## The lattice parameter a and band gap of crystals of space group I-4m2

The lattice parameter a and band gap of 9 crystals of space group I-4m2 are shown below. They were computed with GPAW at the SCAN level. The mean atomic mass was not computed in the calculations. It is derived from the formula.

```
crystal   a (Å)  mean atomic mass (u)  band gap (eV)
SiPb      5.508                 117.6            0.0
TaSi      4.835                 104.5            0.0
Cd3TeSe2  4.426                 103.8            0.8
Zn3TeSe2  4.102                  80.3            1.5
Mg3TeSe2  4.332                  59.7            2.6
SiGe      4.962                  50.4            0.0
GaSi      4.991                  48.9            0.0
Al3As2P   3.966                  43.6            1.8
Si2Ge     3.895                  42.9            0.8
```

SiPb has the largest lattice parameter a in the table (5.508 Å). The smallest belongs to Si2Ge (3.895 Å). The band gap and the lattice parameter a tend to move in opposite directions. A larger band gap usually goes with a smaller lattice parameter a.

Mg3TeSe2 and Si2Ge are an exception. Mg3TeSe2 has the larger band gap (2.6 eV against 0.8 eV). Yet its lattice parameter a is larger, at 4.332 Å against 3.895 Å. The 5 crystals that contain silicon have a mean lattice parameter a of 4.838 Å. The others have a mean of 4.207 Å.